We calculated the elastic constant C33, formation energy and mean nearest-neighbour distance of 8 crystals that contain selenium with MACE-MPA-0+D3(BJ) in MACE 0.3.16. The results are collected in the table.

<table>
<tr><th>crystal</th><th>structure</th><th>C33 (GPa)</th><th>formation energy (eV/atom)</th><th>mean nearest-neighbour distance (Å)</th></tr>
<tr><td>Li3NbTe3Se</td><td>R3m</td><td>19</td><td>-0.6763</td><td>2.5416</td></tr>
<tr><td>Al2SeS</td><td>P3m1</td><td>25</td><td>-0.7660</td><td>2.3791</td></tr>
<tr><td>Ga2Tl2TeSe3</td><td>P3m1</td><td>37</td><td>-0.3061</td><td>2.6317</td></tr>
<tr><td>Hf2Se3S</td><td>P3m1</td><td>40</td><td>-1.4586</td><td>2.6204</td></tr>
<tr><td>GaSe</td><td>P6_3mc</td><td>53</td><td>-0.6037</td><td>2.4493</td></tr>
<tr><td>CsNaSeO4</td><td>P-3m1</td><td>90</td><td>-1.5169</td><td>1.9729</td></tr>
<tr><td>CdPbSeS</td><td>R3m</td><td>91</td><td>-0.5887</td><td>2.8256</td></tr>
<tr><td>MgZnSe2</td><td>P6_3mc</td><td>93</td><td>-0.9556</td><td>2.4879</td></tr>
</table>

Among these crystals, the elastic constant C33 is highest for MgZnSe2, at 93 GPa, and lowest for Li3NbTe3Se, at 19 GPa. No clear link between the elastic constant C33 and the formation energy is apparent in these data. A similar elastic constant C33 does not imply a similar formation energy: CsNaSeO4 and CdPbSeS have 90 GPa and 91 GPa in the first, but -1.5169 eV/atom and -0.5887 eV/atom in the second.